Calculated electron affinity, ionisation energy and minimum direct gap for films that contain lead

The table lists the electron affinity, ionisation energy and minimum direct gap of 8 films that contain lead, calculated with HSEsol in VASP 6.6.1. The geometries used here were relaxed with PBE beforehand.

| crystal | crystal structure | film | electron affinity (eV) | ionisation energy (eV) | minimum direct gap (eV) |
|---|---|---|---|---|---|
| SnPb4SeS4(100) | I4mm | 6.4 Å | 4.0 | 4.813 | 1.4 |
| SnPb2SeS2(11-20) | P3m1 | 8.5 Å | 3.3 | 4.870 | 1.8 |
| Sn2Pb3Se3S2(11-20) | R-3m | 8.6 Å | 3.5 | 5.044 | 1.6 |
| Sn2PbS3(10-10) | P-3m1 | 14.5 Å | 4.0 | 5.200 | 1.2 |
| SnPbTeS(11-20) | R3m | 4.4 Å | 3.4 | 5.210 | 1.9 |
| PbSnS2(11-20) | R-3m | 4.2 Å | 3.2 | 5.274 | 2.2 |
| Pb2TeSe(11-20) | R-3m | 4.5 Å | 3.4 | 5.301 | 1.9 |
| CsPbI3(010) | Pnma | 9.8 Å | 2.9 | 6.407 | 3.5 |

Where the electron affinity is larger, the minimum direct gap is usually smaller. Compare SnPbTeS(11-20) and SnPb2SeS2(11-20): the electron affinity of SnPbTeS(11-20) is larger (3.4 eV against 3.3 eV), but its minimum direct gap is larger (1.9 eV against 1.8 eV).